Here are 16 oxygen interstitials with their maximum gap near the Fermi level and maximum shift of a host atom. Every value comes from a GFN1-xTB calculation in tblite.

```
crystal,crystal structure,defect,max. gap near the Fermi level (eV),max. shift of a host atom (Å)
BN,P-6m2,"O interstitial, cell of 37 atoms",3.74,0.2
Si5GeN8,I-4,"O interstitial, cell of 29 atoms",3.42,0.6
B6PN5,P31m,"O interstitial, cell of 37 atoms",2.93,0.7
SiC,P6_3mc,"O interstitial, −0.75% biaxial strain in the (0001) plane, cell of 33 atoms",1.90,0.5
AgCl,rock salt,"O interstitial, cell of 33 atoms",1.81,1.0
Si5PbC6,P3m1,"O interstitial, cell of 37 atoms",1.80,0.6
W2MoS6,Cm,"O interstitial, cell of 28 atoms",1.15,0.8
WS2,P6_3/mmc,"O interstitial, +2% biaxial strain in the (0001) plane, cell of 25 atoms",0.98,0.4
W2Se3S,P3m1,"O interstitial, cell of 25 atoms",0.95,0.1
WSe2,P6_3/mmc,"O interstitial, cell of 25 atoms",0.86,0.1
W3MoSe6S2,P3m1,"O interstitial, cell of 37 atoms",0.84,1.4
WMoSe4,P-6m2,"O interstitial, cell of 25 atoms",0.72,0.5
W2SeS3,P3m1,"O interstitial, cell of 37 atoms",0.66,1.5
WMoSe2S2,P-6m2,"O interstitial, cell of 25 atoms",0.56,1.2
W3MoSe8,Pmm2,"O interstitial, cell of 25 atoms",0.35,0.6
SiGe2,Pm,"O interstitial, cell of 25 atoms",0.34,0.5
```

The maximum gap near the Fermi level spans from the O interstitial in SiGe2, at 0.34 eV, to the O interstitial in BN, at 3.74 eV. In this table, maximum gap near the Fermi level and maximum shift of a host atom show no clear relation. The 3 crystals that contain nitrogen have a mean maximum gap near the Fermi level of 3.36 eV. For the others it is 0.99 eV.